## Densities of states near the Fermi level for crystals that contain tantalum

The table lists densities of states near the Fermi level for 11 crystals that contain tantalum, calculated with LAK in VASP. The geometries come from an earlier relaxation with PBE. The mean atomic mass is not a calculated result. It follows from the formula.

| crystal | structure | mean atomic mass (u) | DOS within 0.2 eV of the Fermi level (states/eV per atom) |
|---|---|---|---|
| Ba2ZrTaO6 | P4/mmm | 64.28 | 0.204 |
| Ta3VB4 | Pm | 79.63 | 0.213 |
| Sr2HfTaO6 | P4/mmm | 63.07 | 0.219 |
| TaVN2 | P3m1 | 64.98 | 0.304 |
| HfTaNbN3 | I4mm | 82.39 | 0.316 |
| TiTaO4 | I-4m2 | 48.80 | 0.333 |
| TaWC2 | R-3m | 97.20 | 0.353 |
| Ta4WC5 | R-3m | 96.77 | 0.374 |
| MgTa2PbN4 | I-4m2 | 81.18 | 0.403 |
| HfTa2WSi4 | Pm | 104.57 | 0.409 |
| TaWN2 | P-3m1 | 98.20 | 0.411 |

The highest density of states near the Fermi level belongs to TaWN2 (0.411 states/eV per atom), the lowest to Ba2ZrTaO6 (0.204 states/eV per atom). By and large, the crystals with the higher density of states near the Fermi level are also those with the higher mean atomic mass. TiTaO4 and Ta3VB4 break the pattern. The density of states near the Fermi level of TiTaO4 is higher (0.333 states/eV per atom against 0.213 states/eV per atom), but its mean atomic mass is lower (48.80 u against 79.63 u). MgTa2PbN4 and HfTa2WSi4 have nearly the same density of states near the Fermi level (0.403 states/eV per atom and 0.409 states/eV per atom) but clearly different mean atomic masses (81.18 u and 104.57 u). The 4 entries that contain tungsten average 0.387 states/eV per atom in density of states near the Fermi level, against 0.285 states/eV per atom for all other entries.

Not all of these crystals are necessarily makeable, which these calculations cannot show. Some exist only on paper.